**Calculated ionisation energy and electron affinity for films that contain silicon**

The table holds the ionisation energy and electron affinity of 7 films that contain silicon. All values are my own calculations with PBEsol, run in VASP.

| crystal | crystal structure | film | ionisation energy (eV) | electron affinity (eV) |
|---|---|---|---|---|
| TiPdSi(110) | half-Heusler | 4.1 Å | 4.26 | 4.12 |
| SiGeSnN4(100) | – | 14 Å, Sn at the surface | 5.01 | 4.88 |
| Si2C(110) | Imma | 6.4 Å | 4.99 | 4.92 |
| Si2GeSn(11-20) | P3m1 | 8.1 Å, H-capped | 4.72 | 3.42 |
| BaMgSi(100) | P4/nmm | 4.6 Å | 2.02 | 1.64 |
| SiS2(110) | I-42d | 11.4 Å | 6.72 | 4.32 |
| ZrSiS(100) | P4/nmm | 7.0 Å | 4.77 | 4.76 |

As a rule, a higher ionisation energy goes with a larger electron affinity in this table. An exception I find is SiS2(110), whose ionisation energy (6.72 eV) is higher than that of Si2C(110) (4.99 eV) while its electron affinity (4.32 eV) is smaller than that of Si2C(110) (4.92 eV).

Of all entries, Si2C(110) comes out with the largest electron affinity (4.92 eV), while BaMgSi(100) has the smallest (1.64 eV). I note that Si2GeSn(11-20) and ZrSiS(100) share nearly the same ionisation energy (4.72 eV, 4.77 eV) but differ clearly in electron affinity (3.42 eV, 4.76 eV).